We start with a table of 9 crystals of space group R3m. Its columns show the mean nearest-neighbour distance and density, each calculated with UPET 0.3.1 at the PET-OMat-S level. Bear in mind that these calculations cannot show whether every one of these crystals can be made. Some of them exist only on paper.

| crystal | mean nearest-neighbour distance (Å) | density (g/cm³) |
|---|---|---|
| In2B3Sb4P | 2.34 | 5.73 |
| Pb5TeSeS3 | 3.06 | 7.61 |
| Si7C | 2.19 | 2.43 |
| Mg2AsI | 2.63 | 3.14 |
| GeSn4Te4Se | 3.00 | 6.03 |
| Mg2Zn2CdS5 | 2.41 | 3.33 |
| VSi2B | 2.23 | 3.93 |
| AuSnTeSe | 2.89 | 8.45 |
| CdSnSeS | 2.84 | 5.80 |

The density and the mean nearest-neighbour distance tend to rise together in this table, although not without exception. Compared with Mg2AsI, In2B3Sb4P has the higher density (5.73 g/cm³ against 3.14 g/cm³), yet its mean nearest-neighbour distance of 2.34 Å is smaller than the 2.63 Å of Mg2AsI. Two crystals can share nearly the same density and still differ in mean nearest-neighbour distance: In2B3Sb4P has 5.73 g/cm³ and 2.34 Å, while CdSnSeS has 5.80 g/cm³ and 2.84 Å.